# Band gap, bulk modulus and volume per atom calculated for crystals that contain caesium

The table below lists the band gap, bulk modulus and volume per atom of 9 crystals that contain caesium. All values were calculated with PBE in GPAW 26.7.0.

| crystal | band gap (eV) | bulk modulus (GPa) | volume per atom (Å³) |
|---|---|---|---|
| CsP2 (cubic Laves) | 0.00 | 41.4 | 24.402 |
| CsRbLu2Se4 (C2/m) | 1.92 | 36.3 | 31.010 |
| Cs2KGaF6 (Fm-3m) | 5.93 | 33.6 | 19.261 |
| CsCdCl3 (cubic perovskite) | 1.71 | 30.2 | 30.029 |
| CsPbCl3 (cubic perovskite) | 2.13 | 22.3 | 37.442 |
| CsLiCl2 (P4/nmm) | 5.07 | 17.7 | 29.332 |
| Cs5RbCl6 (P2/m) | 4.99 | 15.2 | 36.141 |
| CsZn2 (cubic Laves) | 0.00 | 13.4 | 31.401 |
| Cs2BrCl (C2/m) | 4.44 | 11.3 | 47.173 |

The bulk modulus does not follow the band gap in any clear way for the crystals listed here.

Band gaps calculated with PBE are usually smaller than measured ones.